Computed lattice parameter b, lattice parameter a and density of states near the Fermi level for a set of crystals of space group Pmmm

The following table gives 7 crystals of space group Pmmm together with their lattice parameter b, lattice parameter a and density of states near the Fermi level, as obtained from r2SCAN+SOC calculations run in the unnamed code. The mean atomic mass in the table is not a calculated result. It follows directly from the chemical formula.

| crystal | b (Å) | a (Å) | mean atomic mass (u) | DOS within 0.2 eV of the Fermi level (states/eV per atom) |
|---|---|---|---|---|
| HfTa3C4 | 4.50 | 3.18 | 96.17 | 0.301 |
| ZrTa3C4 | 4.52 | 3.19 | 85.26 | 0.309 |
| TiTa3C4 | 4.43 | 3.13 | 79.85 | 0.324 |
| Al5Ru | 3.70 | 3.00 | 39.33 | 0.371 |
| Ta3MoC4 | 4.45 | 3.13 | 85.86 | 0.384 |
| Ti3MoN4 | 4.26 | 2.99 | 36.95 | 0.494 |
| PtIrWMo | 3.87 | 3.86 | 166.77 | 0.544 |

PtIrWMo stands out with the highest density of states near the Fermi level in the table (0.544 states/eV per atom), while the lowest density of states near the Fermi level belongs to HfTa3C4 (0.301 states/eV per atom). Crystals with a higher density of states near the Fermi level tend to have a smaller lattice parameter b, although the trend is not strict. One exception is worth pointing out: Ti3MoN4 has a higher density of states near the Fermi level than Al5Ru (0.494 states/eV per atom against 0.371 states/eV per atom), but its lattice parameter b is larger, 4.26 Å compared with 3.70 Å. Compare TiTa3C4 0.324 states/eV per atom, ZrTa3C4 0.309 states/eV per atom, HfTa3C4 0.301 states/eV per atom. These crystals differ in one element only, taken from successive periods of the same group, and each step down brings a fall in density of states near the Fermi level.